The table lists the surface energy, work function and mean nearest-neighbour distance of 10 films with (001) faces that contain silicon. All values were calculated with LDA in GPAW.

```json
[
  {"crystal": "TiVSi4(001)", "crystal structure": "P2/c", "film": "5.8 Å", "surface energy (J/m²)": 2.326, "work function (eV)": 4.874, "mean nearest-neighbour distance (Å)": 2.420},
  {"crystal": "SiC(001)", "crystal structure": "rock salt", "film": "16.2 Å", "surface energy (J/m²)": 1.696, "work function (eV)": 4.790, "mean nearest-neighbour distance (Å)": 1.998},
  {"crystal": "TiSi2(001)", "crystal structure": "Cmcm", "film": "5.3 Å", "surface energy (J/m²)": 2.031, "work function (eV)": 4.712, "mean nearest-neighbour distance (Å)": 2.460},
  {"crystal": "Si(001)", "crystal structure": "I4_1/amd", "film": "7.9 Å", "surface energy (J/m²)": 1.125, "work function (eV)": 4.647, "mean nearest-neighbour distance (Å)": 2.424},
  {"crystal": "WSiGe(001)", "crystal structure": "Cmcm", "film": "9.2 Å", "surface energy (J/m²)": 2.270, "work function (eV)": 4.633, "mean nearest-neighbour distance (Å)": 2.530},
  {"crystal": "MoSi2(001)", "crystal structure": "I4/mmm", "film": "15.6 Å", "surface energy (J/m²)": 2.666, "work function (eV)": 4.611, "mean nearest-neighbour distance (Å)": 2.541},
  {"crystal": "W3Si4Ge2(001)", "crystal structure": "C2/m", "film": "13.7 Å", "surface energy (J/m²)": 2.275, "work function (eV)": 4.590, "mean nearest-neighbour distance (Å)": 2.543},
  {"crystal": "NbSi2(001)", "crystal structure": "I4/mmm", "film": "16.3 Å", "surface energy (J/m²)": 1.961, "work function (eV)": 4.370, "mean nearest-neighbour distance (Å)": 2.575},
  {"crystal": "HfSi(001)", "crystal structure": "Pnma", "film": "7.8 Å", "surface energy (J/m²)": 2.702, "work function (eV)": 4.259, "mean nearest-neighbour distance (Å)": 2.517},
  {"crystal": "TiSiGe(001)", "crystal structure": "C2/c", "film": "10.7 Å", "surface energy (J/m²)": 2.016, "work function (eV)": 4.124, "mean nearest-neighbour distance (Å)": 2.528}
]
```

The work function is largest for TiVSi4(001), with 4.874 eV. It is smallest for TiSiGe(001), with 4.124 eV. In most cases, a larger mean nearest-neighbour distance goes with a smaller work function. MoSi2(001) does not fit the pattern when set beside HfSi(001). Its mean nearest-neighbour distance is larger (2.541 Å against 2.517 Å). Its work function is larger (4.611 eV against 4.259 eV).